We calculated the Fermi velocity and density of states near the Fermi level of 8 crystals of space group R3m with WC, using GPAW, and collect the values below. Structures used here come from earlier relaxations with PBE. Unlike the other columns, the mean atomic mass comes from the formula and not from the calculations.

```
crystal,mean Fermi velocity (×10⁵ m/s),DOS within 0.2 eV of the Fermi level (states/eV per atom),mean atomic mass (u)
NiAgAsCl,3.219,0.625,69.2
WSiC2,3.377,0.400,59.0
CrMoCN,3.432,0.402,43.5
CrWCN,3.940,0.265,65.5
HgSnBiAs,4.357,0.438,150.8
ZnGeAsP,4.440,0.229,61.0
ZnPbAsP,4.769,0.188,94.6
TiWCN,6.175,0.341,64.4
```

The density of states near the Fermi level is highest for NiAgAsCl at 0.625 states/eV per atom and lowest for ZnPbAsP at 0.188 states/eV per atom. As the density of states near the Fermi level grows, the Fermi velocity tends to fall, though not in every case.

An exception appears between HgSnBiAs (density of states near the Fermi level 0.438 states/eV per atom, Fermi velocity 4.357 ×10⁵ m/s) and WSiC2 (density of states near the Fermi level 0.400 states/eV per atom, Fermi velocity 3.377 ×10⁵ m/s). The density of states near the Fermi level is higher for HgSnBiAs, but its Fermi velocity is higher. Likewise, TiWCN has a higher density of states near the Fermi level than ZnGeAsP (0.341 states/eV per atom against 0.229 states/eV per atom), and still its Fermi velocity is higher: 6.175 ×10⁵ m/s for TiWCN, 4.440 ×10⁵ m/s for ZnGeAsP.